Films that contain hafnium: minimum direct gap and ionisation energy

This entry collects 12 films that contain hafnium. For each one I list the minimum direct gap and ionisation energy, calculated in CP2K 2026.2 at the PBE level. Before these runs, the structures were relaxed with PBEsol.

```json
[
  {"crystal": "HfGeO4(100)", "crystal structure": "Cmmm", "film": "9.7 Å", "minimum direct gap (eV)": 0.632, "ionisation energy (eV)": 7.8},
  {"crystal": "HfSiO4(110)", "crystal structure": "I4_1/amd", "film": "7.0 Å", "minimum direct gap (eV)": 4.260, "ionisation energy (eV)": 7.9},
  {"crystal": "HfCdO3(11-20)", "crystal structure": "R3c", "film": "8.3 Å", "minimum direct gap (eV)": 2.271, "ionisation energy (eV)": 6.3},
  {"crystal": "Sr2HfSnO6(100)", "crystal structure": "I4/m", "film": "5.7 Å", "minimum direct gap (eV)": 3.135, "ionisation energy (eV)": 5.4},
  {"crystal": "Sr2HfTiO6(100)", "crystal structure": "I4/m", "film": "5.6 Å", "minimum direct gap (eV)": 3.643, "ionisation energy (eV)": 5.3},
  {"crystal": "HfSnS4(110)", "crystal structure": "Imma", "film": "10.2 Å", "minimum direct gap (eV)": 1.125, "ionisation energy (eV)": 6.3},
  {"crystal": "HfCdAs2O8(100)", "crystal structure": "I-4m2", "film": "10.3 Å", "minimum direct gap (eV)": 2.856, "ionisation energy (eV)": 7.4},
  {"crystal": "HfO2(001)", "crystal structure": "rutile", "film": "6.4 Å", "minimum direct gap (eV)": 4.327, "ionisation energy (eV)": 6.5},
  {"crystal": "ZrHfO4(010)", "crystal structure": "Pmmn", "film": "7.2 Å", "minimum direct gap (eV)": 3.673, "ionisation energy (eV)": 6.1},
  {"crystal": "HfSiC2(11-20)", "crystal structure": "R3m", "film": "8.2 Å", "minimum direct gap (eV)": 0.863, "ionisation energy (eV)": 3.8},
  {"crystal": "HfTiO4(010)", "crystal structure": "Pc", "film": "9.4 Å", "minimum direct gap (eV)": 2.919, "ionisation energy (eV)": 7.6},
  {"crystal": "Hf3SnO8(001)", "crystal structure": "Immm", "film": "10.2 Å", "minimum direct gap (eV)": 1.817, "ionisation energy (eV)": 7.1}
]
```

HfSiO4(110) has the highest ionisation energy in the table (7.9 eV), and HfSiC2(11-20) has the lowest ionisation energy (3.8 eV). I checked whether the ionisation energy tracks the minimum direct gap, and in this set it does not in any clear way.